The values in the table below are the outward shift of the neighbours and density of states near the Fermi level of 6 point defects in crystals that contain aluminium, calculated with PBEsol using VASP 6.6.1.

```
crystal	crystal structure	defect	mean outward shift of neighbours (Å)	DOS within 0.4 eV of the Fermi level (states/eV per atom)
Al4Ir2Ru2Mo	P3m1	Al vacancy (next to 1 Ir, 3 Mo and 6 Ru), cell of 35 atoms	-0.25	0.62
Zr4Al2CO	P-3m1	Al vacancy, cell of 31 atoms	-0.01	0.52
TaAl7CuMo2	Cm	Mo vacancy (next to 9 Al and 3 Cu), cell of 32 atoms	-0.04	0.42
Al4CuIr	I422	Cu-on-Ir antisite, cell of 24 atoms	-0.01	0.39
Al6Ag	C2/m	Al-on-Ag antisite, cell of 28 atoms	-0.01	0.36
LiAl2Ir	Heusler	Ir vacancy, cell of 31 atoms	0.08	0.35
```

The outward shift of the neighbours and the density of states near the Fermi level broadly run against each other here, so that a larger outward shift of the neighbours usually comes with a lower density of states near the Fermi level. The Al vacancy in Zr4Al2CO and the Mo vacancy in TaAl7CuMo2 go against the trend. With an outward shift of the neighbours of −0.01 Å, the Al vacancy in Zr4Al2CO lies above the Mo vacancy in TaAl7CuMo2 at −0.04 Å, while its density of states near the Fermi level is higher, at 0.52 states/eV per atom against 0.42 states/eV per atom. Of all the crystals in the table, the Ir vacancy in LiAl2Ir has the largest outward shift of the neighbours, at 0.08 Å, while the Al vacancy in Al4Ir2Ru2Mo has the smallest, at −0.25 Å.